Calculated substitution energy and maximum gap near the Fermi level for boron-doped crystals that contain carbon

For 11 boron-doped crystals that contain carbon, the substitution energy and maximum gap near the Fermi level were calculated with PBE, using GPAW 26.7.0. The results are given in the following table.

| crystal | crystal structure | defect | substitution energy (eV) | max. gap near the Fermi level (eV) |
|---|---|---|---|---|
| Si3Sn2C5 | P3m1 | B-doped, cell of 30 atoms | 1.216 | 1.24 |
| LiC | Immm | B-doped, −1.5% biaxial strain in the (100) plane, cell of 32 atoms | 2.597 | 1.75 |
| SiC | I-4m2 | B-doped, +1% biaxial strain in the (001) plane, cell of 32 atoms | 2.108 | 0.97 |
| Si5SnC6 | Cm | B-doped, cell of 24 atoms | 1.627 | 1.81 |
| Si5PbC6 | P3m1 | B-doped, cell of 36 atoms | 1.081 | 0.38 |
| SiC7 | P-42m | B-doped, +0.8% biaxial strain in the (001) plane, cell of 32 atoms | 0.354 | 1.75 |
| Si3SnC4 | P3m1 | B-doped, cell of 32 atoms | 0.885 | 0.39 |
| Si5GeSnC5 | R3 | B-doped, cell of 24 atoms | 1.342 | 1.38 |
| SiGe2Sn3C6 | Cm | B-doped, cell of 36 atoms | 1.851 | 1.12 |
| Ge3C5 | P-43m | B-doped, cell of 64 atoms | -0.061 | 1.17 |
| Si4SnC5 | R3m | B-doped, cell of 30 atoms | 1.467 | 1.09 |

Within this set, the substitution energy gives no clear indication of the maximum gap near the Fermi level. All defects are taken as neutral. Their energies are given for exchange of atoms with the pure elements.